The table lists the effective electron mass and minimum direct gap of 6 single layers, as calculated with TPSS in VASP 6.6.1.

```
crystal    electron mass (mₑ)  minimum direct gap (eV)
Ge2Bi2Se5                 0.1                     0.85
BiSbSe3                   0.1                     1.12
BiSbTe3                   0.1                     1.15
PH6CF                     0.9                     4.51
GePH6F                    0.6                     4.62
SiPH6F                    1.2                     5.26
```

Averaged over the 3 crystals that contain fluorine, the effective electron mass is 0.9 mₑ. The remaining crystals average 0.1 mₑ. In general, the minimum direct gap is larger where the effective electron mass is larger. One exception is given by PH6CF and GePH6F, with values of effective electron mass of 0.9 mₑ and 0.6 mₑ and values of minimum direct gap of 4.51 eV and 4.62 eV. Here the crystal with the larger effective electron mass, PH6CF, has the smaller minimum direct gap.